### Crystals of space group P4/mmm: bulk modulus and elastic constant C13

Recorded below are the bulk modulus and elastic constant C13 of 12 crystals of space group P4/mmm. Every value was calculated with r2SCAN using the unnamed code.

| crystal | bulk modulus (GPa) | C13 (GPa) |
|---|---|---|
| Gd4BiSbN4 | 44.13 | 33.76 |
| BaHfZn2 | 56.29 | 41.56 |
| ZrHfSiGe | 119.01 | 42.46 |
| SrCaF4 | 81.06 | 49.01 |
| TiAl6W | 137.07 | 57.46 |
| V2SiC | 197.80 | 84.50 |
| VAg3 | 104.83 | 87.75 |
| Sr2HfNbO6 | 181.02 | 90.03 |
| Y2Sc5InN8 | 194.70 | 114.54 |
| Zr2TiNbN4 | 281.78 | 137.11 |
| TaNbV2C4 | 314.71 | 138.04 |
| TaAlIr2 | 273.98 | 186.79 |

On the whole, the elastic constant C13 is higher where the bulk modulus is higher. An exception is TiAl6W: its bulk modulus is higher than that of VAg3 (137.07 GPa against 104.83 GPa), yet its elastic constant C13 is lower (57.46 GPa against 87.75 GPa). V2SiC and Sr2HfNbO6 likewise depart from the tendency. With 197.80 GPa against 181.02 GPa, V2SiC has the higher bulk modulus, but its elastic constant C13 (84.50 GPa) is lower than that of Sr2HfNbO6 (90.03 GPa). The 3 crystals that contain niobium have a mean elastic constant C13 of 121.73 GPa, the remainder one of 77.54 GPa. The highest elastic constant C13 belongs to TaAlIr2 (186.79 GPa) and the lowest to Gd4BiSbN4 (33.76 GPa).